Calculated ionisation energy and electron affinity of single layers

For this entry we calculated the ionisation energy and electron affinity of 7 single layers, using r2SCAN+rVV10 as implemented in VASP.

```
crystal,ionisation energy (eV),electron affinity (eV)
ZrHfSn2S8,6.94,5.29
CrH2O2,2.87,1.80
PtSe2,5.95,4.40
PdS2,5.73,4.31
GeS,5.31,3.36
PtO2,7.34,5.31
ZrHfSn2Se8,6.18,5.25
```

No crystal in the table has an ionisation energy above that of PtO2 (7.34 eV) or below that of CrH2O2 (2.87 eV). Every crystal holds the same rank in electron affinity as it does in ionisation energy.